I ran 19 crystals that contain gallium through UPET at the PET-MAD-S 1.6 level. The table gives their maximum zone-centre phonon frequency without LO shift and formation energy.

```
crystal,structure,"max. phonon at Γ, no LO shift (cm⁻¹)",formation energy (eV/atom)
GaInTe2,I222,209.37,-0.324
Zn4GaAgOs2,R-3m,210.69,0.284
La2Ga3Ir2Sb3,Cm,234.66,-0.724
GaIn3Te2Se2,C2,236.95,-0.476
GaW4Se8,F-43m,305.47,-0.541
AlGa4Sb4As,Cm,323.31,-0.269
GaIn3SbP3,Pmm2,332.49,-0.306
YGaP2,P-4m2,347.71,-0.745
GaP,zinc blende,350.14,-0.521
Ga4AsP3,Pmm2,364.92,-0.496
Ga5InP6,Cm,378.43,-0.472
Al6GaAs7,R3m,386.81,-0.591
Ga2PN,P-4m2,512.42,-0.391
Ga3Sb3As2N4,P3m1,559.37,0.281
YGa2InN4,R3m,643.94,-0.486
LaSc2Ga3N6,P3m1,660.09,-0.960
AlGa2SbN2,P3m1,717.45,-0.592
Al2GaInN4,P3m1,791.00,-0.942
GaBSbN,Pmm2,1080.66,-0.040
```

The highest maximum zone-centre phonon frequency without LO shift in the table belongs to GaBSbN (1080.66 cm⁻¹). The lowest belongs to GaInTe2 (209.37 cm⁻¹). Formation energy and maximum zone-centre phonon frequency without LO shift don't seem related here. Neither one tells you much about the other. Zn4GaAgOs2 and Ga3Sb3As2N4 have nearly the same formation energy, 0.284 eV/atom and 0.281 eV/atom. Their maximum zone-centre phonon frequencies without LO shift differ clearly: 210.69 cm⁻¹ against 559.37 cm⁻¹. I split the table. The 7 crystals that contain nitrogen average 709.28 cm⁻¹ in maximum zone-centre phonon frequency without LO shift. The remaining ones average 306.75 cm⁻¹.